### A computational survey of mean nearest-neighbour distance and formation energy in crystals of three elements

Calculated values of the mean nearest-neighbour distance and formation energy are presented for 11 crystals of three elements. The calculations were carried out with Quantum ESPRESSO 7.5 at the PBE level. The mean atomic mass listed in the table is obtained from the composition alone and not from the calculations.

```
crystal	structure	mean atomic mass (u)	mean nearest-neighbour distance (Å)	formation energy (eV/atom)
Ni2SiGe	Pmn2_1	54.5	2.322	-0.39
ZrV2H4	I4_1/a	28.2	1.832	-0.35
LiNiF4	Cmmm	23.6	1.888	-2.06
TaVN2	P31m	65.0	2.019	-1.08
La6SnPb	P4/mmm	144.9	3.571	-0.43
NbV3O8	Cmmm	31.1	1.952	-2.44
Al4CoPt	I422	60.3	2.554	-0.51
Sr2SnS4	Ama2	60.3	2.568	-1.41
Zn4CdTe5	I-4m2	101.2	2.698	-0.46
CaMg3O4	Pm-3m	22.1	2.223	-2.61
NbSi5C6	P3m1	25.4	1.916	-0.12
```

The highest formation energy in the table belongs to NbSi5C6 (−0.12 eV/atom), and the lowest to CaMg3O4 (−2.61 eV/atom). Comparison of the formation energy with the mean atomic mass reveals no consistent trend across these crystals.